## Crystals of three elements: band gap, volume per atom and density

This table gives calculated values of the band gap, volume per atom and density for 6 crystals of three elements. The calculations were carried out with PBE in Quantum ESPRESSO. The mean atomic mass needs no calculation, since it is determined by the formula of each crystal. It is common for PBE to give band gaps smaller than those measured.

| crystal | structure | mean atomic mass (u) | band gap (eV) | volume per atom (Å³) | density (g/cm³) |
|---|---|---|---|---|---|
| Cu2SeO | R-3m | 55.5 | 0.000 | 12.90 | 7.149 |
| LiAuCl2 | P3m1 | 68.7 | 1.247 | 23.69 | 4.815 |
| LiRhO2 | Fd-3m | 35.5 | 1.331 | 9.86 | 5.973 |
| VW3Si8 | Immm | 68.9 | 0.000 | 13.47 | 8.496 |
| Ti2VC3 | I4/mmm | 30.5 | 0.000 | 9.75 | 5.186 |
| Li6Br3N | Fm-3m | 29.5 | 2.222 | 18.28 | 2.682 |

Grouping the table shows a difference in band gap: a mean of 1.600 eV for the 3 crystals that contain lithium, and 0.000 eV for the rest. A higher density usually goes together with a smaller band gap in this table. A case that does not fit is that of LiRhO2 and LiAuCl2. The density is 5.973 g/cm³ for LiRhO2 and 4.815 g/cm³ for LiAuCl2, and the band gap is 1.331 eV and 1.247 eV, so the crystal with the higher density here has the larger band gap.